## Calculated maximum gap near the Fermi level and maximum atomic spin moment of point defects in crystals that contain oxygen

This table covers 18 point defects in crystals that contain oxygen. For each crystal it gives the maximum gap near the Fermi level and maximum atomic spin moment. The values come from calculations with B3LYP, run in VASP. The crystal structures had been relaxed beforehand with a different method, r2SCAN.

```
crystal,crystal structure,defect,max. gap near the Fermi level (eV),max. spin moment of an atom (μB)
TiVO3,R3c,"Mn-doped, cell of 40 atoms",1.285,4.43
Fe3PO7,R3m,"P-on-Fe antisite, cell of 33 atoms",1.311,4.16
AlFeBi2O6,R3,"Pb-doped, cell of 40 atoms",2.569,4.13
Ba6Ni5O15,R32,"Pd-doped, cell of 26 atoms",2.631,1.65
NaO,P-62m,"F-doped, cell of 36 atoms",2.245,0.73
ZrTiPb2O6,I4mm,"N-doped, cell of 30 atoms",1.494,0.64
ScAlO3,R32,"Al vacancy, cell of 39 atoms",4.479,0.64
HfSn3O8,C222,12.5% N,3.136,0.63
HfTiAl4O10,Amm2,5% N,2.579,0.53
Mg4SiSnO8,F-43m,"Mg vacancy, cell of 27 atoms",2.894,0.50
YVO4,I4_1/a,"W-doped, cell of 24 atoms",3.103,0.49
HfTiO4,P-42_1m,"Cl-doped, cell of 24 atoms",3.020,0.40
Al2O3,C2/m,"Pb-doped, cell of 30 atoms",3.195,0.32
Mg3ZnO4,Cmmm,"Mg vacancy (site 1 of 2), cell of 31 atoms",4.135,0.26
SiO2,C2/c,"Al-doped, cell of 24 atoms",6.592,0.22
Nb4Ag2O11,R3c,"Cl-doped, cell of 34 atoms",3.048,0.21
NbInO4,P2/c,"Ti-doped, cell of 24 atoms",4.042,0.18
AlGaO3,R32,25% Zn,4.720,0.14
```

No crystal in the table has a maximum atomic spin moment above that of Mn-doped TiVO3, which is 4.43 μB. None has a maximum atomic spin moment below that of AlGaO3 with 25% Zn, which is 0.14 μB. Crystals with a larger maximum atomic spin moment mostly have a smaller maximum gap near the Fermi level. The Al vacancy in ScAlO3 and Cl-doped Nb4Ag2O11 form an exception. The Al vacancy in ScAlO3 has the larger maximum atomic spin moment of the two, with 0.64 μB against 0.21 μB. Its maximum gap near the Fermi level, however, is larger, with 4.479 eV against 3.048 eV.